Band gap and volume per atom calculated for crystals that contain phosphorus

The values in the table were obtained from r2SCAN calculations in VASP and cover the band gap and volume per atom of 8 crystals that contain phosphorus.

| crystal | structure | band gap (eV) | volume per atom (Å³) |
|---|---|---|---|
| Ti2P | P-62m | 0.0 | 14.72 |
| Ga6SbAs2P3 | Cm | 0.8 | 22.35 |
| Ta4AsP3 | Cm | 0.0 | 16.15 |
| Al2Ga4As3P3 | Pm | 1.5 | 21.52 |
| CaLiP | P-62m | 1.8 | 19.43 |
| Al2SbP | Cm | 1.4 | 24.58 |
| WMoSbP3 | Cm | 0.0 | 16.43 |
| Mg3Cu2P2S | P4/mmm | 0.0 | 15.86 |

On the whole, the band gap was larger where the volume per atom was larger, although the tendency was not strict. Against this tendency, Ga6SbAs2P3 had a larger volume per atom than CaLiP (22.35 Å³ against 19.43 Å³) but a band gap that was smaller (0.8 eV against 1.8 eV).